## Sheets that contain bismuth: mean nearest-neighbour distance, layer spacing and energy above the bulk

For 17 sheets that contain bismuth, the mean nearest-neighbour distance, layer spacing and energy above the bulk were calculated with MACE-MPA-0+D3(BJ) in MACE 0.3.16. The results are listed in the table below.

| crystal | form | mean nearest-neighbour distance (Å) | layer spacing (Å) | energy above the bulk (J/m²) |
|---|---|---|---|---|
| LiBiBr2Cl2 | 3 layers | 2.66 | 4.96 | 0.211 |
| BiBr3 | 2 layers | 2.89 | 6.44 | 0.145 |
| InBiSe3 | 2 layers | 2.80 | 9.41 | 0.379 |
| BiSbSe3 | 3 layers | 2.86 | 9.44 | 0.357 |
| Bi2Se3 | 3 layers | 2.91 | 9.52 | 0.373 |
| BiSbTeSe2 | 2 layers | 2.91 | 9.64 | 0.395 |
| BiSb3Te3Se3 | 2 layers | 2.90 | 9.79 | 0.453 |
| Bi2Sb2Te3Se3 | 3 layers | 2.92 | 9.79 | 0.436 |
| Bi3Sb3Te5Se4 | 2 layers | 2.96 | 9.95 | 0.420 |
| BiSb5Te9 | 2 layers | 3.03 | 10.01 | 0.499 |
| BiSb3Te6 | 3 layers | 3.03 | 10.06 | 0.496 |
| Y2Bi2Te3Se3 | 2 layers | 2.94 | 10.09 | 0.458 |
| Bi2Te2Se | 2 layers | 3.05 | 10.09 | 0.435 |
| BiSbTe3 | 2 layers | 3.06 | 10.11 | 0.500 |
| Bi3SbTe6 | 2 layers | 3.06 | 10.18 | 0.485 |
| Bi2Te3 | 2 layers | 3.10 | 10.24 | 0.483 |
| SrBiS2F | 2 layers | 2.56 | 13.90 | 0.804 |

Sorted by energy above the bulk, the crystals fall roughly into the same order by layer spacing. A higher energy above the bulk usually comes with a larger layer spacing. The tendency does not hold for BiSb5Te9 and Bi2Te3. The energy above the bulk of BiSb5Te9, 0.499 J/m², is higher than that of Bi2Te3, 0.483 J/m², but its layer spacing, 10.01 Å, is smaller than the 10.24 Å of Bi2Te3. A further case is given by BiSb3Te3Se3, whose energy above the bulk is 0.453 J/m² and thus higher than that of Bi2Te2Se (0.435 J/m²). Its layer spacing, however, is smaller: 9.79 Å for BiSb3Te3Se3 against 10.09 Å for Bi2Te2Se. Of the crystals listed, SrBiS2F has the highest energy above the bulk, 0.804 J/m², and BiBr3 has the lowest, 0.145 J/m².